Oxygen-doped crystals and their change in volume per atom and distance to the site's neighbours

For each of 17 oxygen-doped crystals, the change in volume per atom and distance to the site's neighbours were calculated using PBEsol as implemented in VASP, and the results are collected in the following table.

```
crystal	crystal structure	defect	change in volume (%)	mean distance to neighbours (Å)
CsHF2	I4/mcm	O-doped, cell of 32 atoms	0.376	1.090
P3N5	Imm2	O-doped, cell of 32 atoms	0.497	1.630
C	I4_1/amd	O-doped, −1% biaxial strain in the (001) plane, cell of 32 atoms	1.129	1.713
Cu2NF	P-4m2	O-doped, cell of 32 atoms	0.681	1.913
CaGaN	P4/nmm	O-doped, cell of 24 atoms	-0.697	1.913
Cr2N	P-31m	O-doped, cell of 27 atoms	0.160	1.918
LiF	wurtzite	O-doped, cell of 36 atoms	0.494	1.949
Al4PN3	Pm	O-doped, cell of 32 atoms	0.586	1.981
Sn3N4	P31c	O-doped, cell of 28 atoms	1.405	2.086
GaInN2	P3m1	O-doped, cell of 36 atoms	0.910	2.151
TaNbN2	Pmm2	O-doped, cell of 24 atoms	0.166	2.243
TaVC2	P4/mmm	O-doped, cell of 32 atoms	0.235	2.278
Hf4BC3	Pm-3m	O-doped, cell of 32 atoms	-0.998	2.311
Sc2InN3	P-3m1	O-doped, cell of 24 atoms	-0.097	2.318
Ga3P2N	P3m1	O-doped, cell of 24 atoms	3.191	2.321
YIn3N4	Pm-3m	O-doped, cell of 32 atoms	1.030	2.410
PbF2	R-3m	O-doped, −3% biaxial strain in the (111) plane, cell of 24 atoms	-0.709	2.733
```

The values of distance to the site's neighbours span the interval between 1.090 Å, for O-doped CsHF2, and 2.733 Å, for O-doped PbF2. The data do not reveal any clear connection between the distance to the site's neighbours and the change in volume per atom.